### Crystals that contain germanium: volume per atom, elastic constant C11, shear modulus and elastic constant C12

For 13 crystals that contain germanium, we calculated the volume per atom, elastic constant C11, shear modulus and elastic constant C12 with PET-OMAD-S in UPET, and the results are collected in the table below.

```json
[
  {"crystal": "Hf2Ge2SeS", "structure": "P4mm", "volume per atom (Å³)": 17.627, "C11 (GPa)": 200, "shear modulus (GPa)": 70.98, "C12 (GPa)": 96.6},
  {"crystal": "BaGeF6", "structure": "R-3m", "volume per atom (Å³)": 13.798, "C11 (GPa)": 91, "shear modulus (GPa)": 24.96, "C12 (GPa)": 38.3},
  {"crystal": "Zr2Pd12Si3Ge", "structure": "P-6", "volume per atom (Å³)": 14.743, "C11 (GPa)": 244, "shear modulus (GPa)": 39.58, "C12 (GPa)": 172.8},
  {"crystal": "Ge4PbTe2Se3", "structure": "R3m", "volume per atom (Å³)": 24.738, "C11 (GPa)": 84, "shear modulus (GPa)": 11.54, "C12 (GPa)": 22.4},
  {"crystal": "Cu2GeSnP4", "structure": "I-4", "volume per atom (Å³)": 19.489, "C11 (GPa)": 97, "shear modulus (GPa)": 20.23, "C12 (GPa)": 78.3},
  {"crystal": "Ge3P4", "structure": "Fd-3m", "volume per atom (Å³)": 18.994, "C11 (GPa)": 95, "shear modulus (GPa)": 21.49, "C12 (GPa)": 81.4},
  {"crystal": "Si2Ge4SnPb", "structure": "P3m1", "volume per atom (Å³)": 25.485, "C11 (GPa)": 97, "shear modulus (GPa)": 29.64, "C12 (GPa)": 39.3},
  {"crystal": "MgGeN2", "structure": "I-42d", "volume per atom (Å³)": 11.783, "C11 (GPa)": 238, "shear modulus (GPa)": 76.63, "C12 (GPa)": 95.0},
  {"crystal": "Ge4SnTe2Se3", "structure": "R3m", "volume per atom (Å³)": 24.479, "C11 (GPa)": 88, "shear modulus (GPa)": 22.76, "C12 (GPa)": 24.1},
  {"crystal": "Si2Ge2SnC", "structure": "I-4m2", "volume per atom (Å³)": 18.808, "C11 (GPa)": 117, "shear modulus (GPa)": 31.16, "C12 (GPa)": 77.3},
  {"crystal": "Ge4PbC3", "structure": "P3m1", "volume per atom (Å³)": 16.119, "C11 (GPa)": 162, "shear modulus (GPa)": 56.57, "C12 (GPa)": 59.9},
  {"crystal": "Li2Ge5", "structure": "P4/mbm", "volume per atom (Å³)": 16.329, "C11 (GPa)": 90, "shear modulus (GPa)": 29.01, "C12 (GPa)": 61.8},
  {"crystal": "Ge3N4", "structure": "Fd-3m", "volume per atom (Å³)": 9.941, "C11 (GPa)": 359, "shear modulus (GPa)": 157.08, "C12 (GPa)": 149.0}
]
```

Among the crystals listed, the highest elastic constant C12 is found for Zr2Pd12Si3Ge, at 172.8 GPa, while Ge4PbTe2Se3 has the lowest, at 22.4 GPa. With few exceptions, the elastic constant C11 is higher where the elastic constant C12 is higher. For Ge3P4 and Ge4PbC3, the trend does not hold: the elastic constant C12 is 81.4 GPa for Ge3P4 and 59.9 GPa for Ge4PbC3, whereas the elastic constant C11 is 95 GPa and 162 GPa, respectively, so the elastic constant C11 of Ge3P4 is lower. A further exception is Li2Ge5 compared with Si2Ge4SnPb: its elastic constant C12 is higher (61.8 GPa against 39.3 GPa), yet its elastic constant C11 is lower (90 GPa against 97 GPa). For the 3 entries that contain lead, the mean elastic constant C12 is 40.5 GPa, against 87.5 GPa for the others.